# Computed values: ionisation energy, band gap and electron affinity of single layers

Each row is one of 10 single layers. The ionisation energy, band gap and electron affinity come from calculations with LAK. The program was VASP. The structures were relaxed beforehand with PBEsol.

| crystal | ionisation energy (eV) | band gap (eV) | electron affinity (eV) |
|---|---|---|---|
| GeTe | 3.763 | 0.444 | 3.3 |
| GaTe | 5.516 | 2.014 | 3.5 |
| HgPSeS2 | 6.262 | 2.306 | 4.0 |
| NbHgSeS2 | 6.285 | 1.784 | 4.5 |
| ZnHgCl4 | 7.871 | 3.351 | 4.5 |
| ZnHgBr4 | 7.147 | 2.582 | 4.6 |
| ZnHgI4 | 6.161 | 1.406 | 4.8 |
| HfSeS | 6.115 | 1.236 | 4.9 |
| SnS2 | 7.230 | 2.278 | 5.0 |
| ZrSnN2Cl2 | 7.392 | 2.031 | 5.4 |

On the whole, a crystal with a larger band gap also has a higher ionisation energy. This is a tendency, not a law. Compare GaTe and ZnHgI4. GaTe has the larger band gap, 2.014 eV against 1.406 eV. But its ionisation energy, 5.516 eV, is lower than the 6.161 eV of ZnHgI4.

Another counter-example is HgPSeS2 compared with ZrSnN2Cl2. The larger band gap belongs to HgPSeS2, with 2.306 eV against 2.031 eV. Even so, HgPSeS2 has an ionisation energy of 6.262 eV, which is lower than the 7.392 eV of ZrSnN2Cl2. GaTe has a band gap of 2.014 eV, and ZrSnN2Cl2 one of 2.031 eV. That is nearly the same. Yet the ionisation energy is 5.516 eV for GaTe and 7.392 eV for ZrSnN2Cl2. Take the averages. The 3 crystals that contain zinc come to 2.446 eV in band gap, and the rest to 1.728 eV. The band gap ranges from 0.444 eV for GeTe to 3.351 eV for ZnHgCl4.